## Surface energy, minimum direct gap and mean nearest-neighbour distance of films with (11-20) faces

Below are the surface energy, minimum direct gap and mean nearest-neighbour distance for 10 films with (11-20) faces, calculated with r2SCAN+D3(BJ)-ATM as implemented in the unnamed plane-wave code.

```
crystal           crystal structure   film  surface energy (J/m²)  minimum direct gap (eV)  mean nearest-neighbour distance (Å)
Ga2SbAs(11-20)                 P3m1  4.2 Å                    0.5                     1.75                                 2.44
Ga2SbP(11-20)                   R3m  4.1 Å                    0.6                     1.94                                 2.37
Al3InBAs5(11-20)                R3m  7.9 Å                    0.7                     1.40                                 2.34
GaIn4P5(11-20)                  R3m  8.2 Å                    0.8                     1.75                                 2.47
Ga2BSbAs2(11-20)               P3m1  9.7 Å                    0.9                     1.07                                 2.27
MgZn2O3(11-20)                 P3m1  4.9 Å                    1.4                     2.35                                 1.88
Y2O3(11-20)                   P-3m1  7.3 Å                    1.7                     3.36                                 2.17
MgZnO2(11-20)                  R-3m  6.0 Å                    2.2                     1.39                                 1.99
BP(11-20)                      R-3m  9.7 Å                    2.3                     0.98                                 1.82
Sc3AlN4(11-20)                 R-3m  4.6 Å                    3.4                     0.29                                 2.06
```

There is a general tendency for the mean nearest-neighbour distance to be smaller where the surface energy is higher, with some exceptions. This does not hold for GaIn4P5(11-20) and Ga2SbP(11-20): the surface energy of GaIn4P5(11-20) is higher (0.8 J/m² compared with 0.6 J/m²), but its mean nearest-neighbour distance is larger, 2.47 Å against 2.37 Å. Sc3AlN4(11-20) versus MgZn2O3(11-20) breaks the pattern too. Although Sc3AlN4(11-20) is the one with the higher surface energy (3.4 J/m², where MgZn2O3(11-20) has 1.4 J/m²), its mean nearest-neighbour distance is larger, with 2.06 Å for Sc3AlN4(11-20) compared with 1.88 Å for MgZn2O3(11-20). The mean nearest-neighbour distance is largest for GaIn4P5(11-20), at 2.47 Å, and smallest for BP(11-20), at 1.82 Å.